For 9 crystals that contain indium, the following table gives the effective hole mass, longitudinal speed of sound and transverse speed of sound as calculated with LDA in VASP.

| crystal | hole mass (mₑ) | longitudinal speed of sound (km/s) | transverse speed of sound (km/s) |
|---|---|---|---|
| InAlSb2 (P-4m2) | 0.088 | 4.073 | 2.2 |
| ZnIn2Se2S2 (Cmm2) | 0.289 | 3.873 | 2.1 |
| AlGaIn2N4 (Pm) | 0.356 | 6.680 | 3.6 |
| YSc2InN4 (Pmm2) | 0.370 | 7.906 | 4.7 |
| Al2GaIn3N6 (P31m) | 0.388 | 6.751 | 3.6 |
| Sc2AlInN4 (Pmmm) | 0.395 | 8.723 | 5.2 |
| ScInN2 (Pmmn) | 0.556 | 7.414 | 4.2 |
| ScInN2 (C2/m) | 0.709 | 7.437 | 4.3 |
| AlInO3 (R3c) | 2.716 | 7.309 | 4.1 |

Sc2AlInN4 has the highest transverse speed of sound in the table, 5.2 km/s, and ZnIn2Se2S2 has the lowest, 2.1 km/s. In most cases, a crystal with a higher transverse speed of sound also has a higher longitudinal speed of sound. The mean transverse speed of sound is 4.6 km/s among the 4 crystals that contain scandium and 3.1 km/s among the others.